### Crystals that contain titanium: calculated mean nearest-neighbour distance and Young's modulus

The mean nearest-neighbour distance and Young's modulus shown in the table for 19 crystals that contain titanium are not measured but computed, using PET-OMAD-S as implemented in UPET.

```
crystal     structure  mean nearest-neighbour distance (Å)  Young's modulus (GPa)
K2TiAs2          Ibam                                 2.81                  24.93
Hf5Ti5Nb2          Pc                                 2.75                  59.93
TiTaCu2          Pmmm                                 2.67                 140.62
Ti3Al4Pt           Pm                                 2.67                 151.30
TiTa2VSi4        Pmm2                                 2.59                 161.99
HfTiN2            R3m                                 2.01                 197.07
HfTiW2O8         Pmma                                 1.99                 200.31
ScHfTi2Si4         Pm                                 2.51                 213.15
ZrTiSi2        P2_1/m                                 2.53                 228.53
Ti3NbSi8         Pmm2                                 2.49                 233.27
TiWC            I-4m2                                 2.05                 235.23
TiVSi3Ge           C2                                 2.51                 265.79
TiNbN2           C2/m                                 2.13                 322.82
ZrTiNbN3         Imm2                                 2.15                 342.06
Mg3TiB8        P6/mmm                                 1.99                 350.46
TiNb2C3          Immm                                 2.19                 381.53
Zr3Ti3C2N4       Pmm2                                 2.17                 384.40
TiTa4WC6         P3m1                                 2.19                 396.02
Ti2NbB6          R-3m                                 1.96                 516.25
```

The Young's modulus ranges from 24.93 GPa for K2TiAs2 up to 516.25 GPa for Ti2NbB6, so these two crystals mark the lowest and the highest Young's modulus in the table. As a tendency, the crystals whose Young's modulus is higher show a smaller mean nearest-neighbour distance, even if a few do not fit. TiNb2C3 and HfTiW2O8 run against this tendency. TiNb2C3 has the higher Young's modulus (381.53 GPa against 200.31 GPa), while its mean nearest-neighbour distance of 2.19 Å is larger than the 1.99 Å of HfTiW2O8. A mean Young's modulus of 349.29 GPa is found for the 4 crystals that contain carbon, against 227.23 GPa for all the rest.

Calculations like these leave open whether every crystal listed here can be made. Some of them exist only on paper.